Worked example: work function and mean nearest-neighbour distance of films with (110) faces that contain bismuth

For this exercise we take 15 films with (110) faces that contain bismuth and tabulate their work function and mean nearest-neighbour distance, values that were calculated with PBEsol using the unnamed code.

| crystal | crystal structure | film | work function (eV) | mean nearest-neighbour distance (Å) |
|---|---|---|---|---|
| Ga5Bi3P2(110) | – | 11 Å, P at the surface | 4.81 | 2.5394 |
| Ga5Bi3As2(110) | – | 11 Å, As at the surface | 4.54 | 2.5924 |
| Ni3Sn2Bi2(110) | C2/m | 7.7 Å | 4.38 | 2.5523 |
| Ga5Bi3Sb2(110) | – | 11 Å, Sb at the surface | 4.34 | 2.6915 |
| Be5Sn5Bi4Sb6(110) | – | 11 Å, Bi at the surface | 4.28 | 2.5312 |
| Ti2TaBi(110) | P4/mmm | 12.3 Å | 4.22 | 2.7765 |
| Ti10Ta5Bi3As2(110) | – | 12 Å, As at the surface | 4.17 | 2.7612 |
| Ti10Ta5Bi3P2(110) | – | 12 Å, P at the surface | 4.08 | 2.7409 |
| GaBi(110) | – | 11 Å, Bi at the surface | 4.04 | 2.7284 |
| YBi(110) | rock salt | 11.0 Å | 3.91 | 3.0747 |
| Na11Au4Bi5(110) | – | 13 Å, Au at the surface | 3.85 | 3.0208 |
| Na11Ag4Bi5(110) | – | 13 Å, Ag at the surface | 3.68 | 3.0552 |
| Na3Bi(110) | Fm-3m | 8.1 Å | 3.57 | 3.1654 |
| LaBiTe2O(110) | P4/nmm | 6.4 Å | 3.52 | 2.6777 |
| LiMgBi(110) | half-Heusler | 11.4 Å | 3.30 | 2.7891 |

Of all the crystals in the table, Na3Bi(110) has the largest mean nearest-neighbour distance, 3.1654 Å, and Be5Sn5Bi4Sb6(110) the smallest, 2.5312 Å. There is a general tendency for the mean nearest-neighbour distance to be smaller in crystals whose work function is larger, even if not every pair follows it. Ti2TaBi(110) and LaBiTe2O(110) go against this tendency. Ti2TaBi(110) has the larger work function (4.22 eV against 3.52 eV), yet its mean nearest-neighbour distance is larger: 2.7765 Å against 2.6777 Å.